**Computed bulk modulus and elastic constant C33 of selected crystals of three elements**

This table collects calculated bulk modulus and elastic constant C33 for 21 crystals of three elements, obtained with PET-OMat-S in UPET 0.3.1.

```
crystal,bulk modulus (GPa),C33 (GPa)
TaNb2C3 (P-3m1),294.02,469
ZrWN2 (P6_3/mmc),293.89,633
Ni3PtMo4 (P4/mmm),226.82,291
CoRuSi2 (P4/mmm),222.80,374
LiPdPt6 (P4/mmm),201.68,274
Co3Ni4Cu (P4mm),184.22,250
FePdPt2 (P4/mmm),183.42,252
Ag4PtIr3 (P-6m2),183.12,266
Zr3CN (R3c),176.27,319
GaFe2Co3 (P4/mmm),174.38,233
Fe6CoPt (R-3m),167.23,313
Ti3Al2Mo (P-3m1),133.08,236
Ti3AlCu2 (P4/mmm),116.87,155
Zn2CdO3 (P6_3mc),111.34,188
ZrHfFe4 (P-6m2),105.73,214
La2PN (P4/mmm),93.69,190
Mg3Fe3As4 (P-43m),60.09,98
Zn5Te2S3 (R3m),53.45,107
Ca2ZnP2 (I4/mmm),41.38,107
GaIn4Sb5 (R3m),39.03,75
SiPb3Se (P3m1),26.28,32
```

Among these crystals, the elastic constant C33 is highest for ZrWN2 (633 GPa) and lowest for SiPb3Se (32 GPa). The bulk modulus and the elastic constant C33 tend to rise together: a higher bulk modulus usually goes with a higher elastic constant C33. The tendency does not hold for Co3Ni4Cu and Fe6CoPt. Although the bulk modulus of Co3Ni4Cu is higher (184.22 GPa against 167.23 GPa), its elastic constant C33 is lower (250 GPa against 313 GPa).